# Crystals that contain indium: mean nearest-neighbour distance and formation energy

The mean nearest-neighbour distance and formation energy shown here were obtained from r2SCAN calculations in VASP 6.6.1 for 15 crystals that contain indium. The mean atomic mass in the table was not a result of the calculations but followed directly from the formula of each crystal.

```
crystal,structure,mean nearest-neighbour distance (Å),formation energy (eV/atom),mean atomic mass (u)
InTl2Bi3,P4/mmm,3.32,0.070,192
Cs2InAgI6,Fm-3m,3.21,-1.182,125
Y3InP3N,P4/mmm,2.73,-1.164,61
Ga3In2Sb5,Imm2,2.69,-0.223,105
In4CdAs4S,R3m,2.60,-0.462,90
InNi4Ge3,Im-3m,2.58,0.020,71
In4Ni7Au,P2/m,2.57,-0.076,89
InCuSe2,P-4m2,2.47,-0.559,84
Al2GaInS6,R3,2.41,-0.934,43
Al5InP6,C222,2.38,-0.679,36
CuInS2,Aem2,2.34,-0.614,61
In3SbN2,Imm2,2.29,0.055,82
In2O3,P2_1/m,2.16,-1.752,56
In5BN6,P3m1,2.01,0.023,56
AlGaInN3,Cm,1.94,-0.789,42
```

Crystals with a higher mean atomic mass tended to have a larger mean nearest-neighbour distance as well. This did not hold for In4Ni7Au and Y3InP3N. The mean atomic mass of In4Ni7Au was higher, 89 u against 61 u, yet its mean nearest-neighbour distance was smaller, 2.57 Å against 2.73 Å. The mean nearest-neighbour distance ranged from 1.94 Å for AlGaInN3 to 3.32 Å for InTl2Bi3.